Here we give the band gaps of 7 crystals of two elements. The values come from SCAN calculations in VASP. The structures used here come from an earlier relaxation with r2SCAN+rVV10. Unlike the other columns, the mean atomic mass follows directly from the formula.

| crystal | structure | mean atomic mass (u) | band gap (eV) |
|---|---|---|---|
| Si2C3 | R3m | 18.44 | 0.00 |
| Si5C7 | Amm2 | 18.71 | 0.00 |
| TiS2 | P6_3mc | 37.33 | 0.27 |
| Sn2C3 | R3m | 54.69 | 0.00 |
| As2Se3 | Pnma | 77.35 | 0.85 |
| PtS2 | P6_3mc | 86.40 | 1.17 |
| MoTe2 | P6_3/mmc | 117.05 | 0.91 |

The table shows a trend. When the band gap is larger, the mean atomic mass is mostly higher too. Compare TiS2 and Sn2C3: band gap 0.27 eV and 0.00 eV, mean atomic mass 37.33 u and 54.69 u. Here the crystal with the larger band gap has the lower mean atomic mass, against the trend.